**Calculated transverse speed of sound, bulk modulus, longitudinal speed of sound and elastic constant C44 of crystals of space group P-4m2**

Below are calculated transverse speed of sound, bulk modulus, longitudinal speed of sound and elastic constant C44 for 8 crystals of space group P-4m2. The method throughout is r2SCAN+rVV10, and the code is the unnamed code.

| crystal | transverse speed of sound (km/s) | bulk modulus (GPa) | longitudinal speed of sound (km/s) | C44 (GPa) |
|---|---|---|---|---|
| GaAlN2 | 5.03 | 206 | 8.771 | 175.3 |
| GaAlP2 | 4.08 | 91 | 7.086 | 69.1 |
| SiGe3 | 3.57 | 80 | 5.848 | 72.3 |
| GaAlAs2 | 3.19 | 76 | 5.515 | 59.0 |
| GaCuSe2 | 2.36 | 74 | 4.533 | 43.5 |
| Ge3Sn | 2.78 | 63 | 4.678 | 52.5 |
| GaAlSb2 | 2.61 | 57 | 4.544 | 42.2 |
| Ge3Pb | 2.19 | 55 | 3.841 | 38.6 |

The elastic constant C44 ranges from 38.6 GPa for Ge3Pb up to 175.3 GPa for GaAlN2. There is a rough trend in the table: a higher elastic constant C44 mostly comes with a higher transverse speed of sound. For SiGe3 and GaAlP2 the rule breaks down. The elastic constant C44 is 72.3 GPa for SiGe3 and 69.1 GPa for GaAlP2, while the transverse speed of sound is 3.57 km/s for SiGe3 and 4.08 km/s for GaAlP2, so the transverse speed of sound of SiGe3 is lower.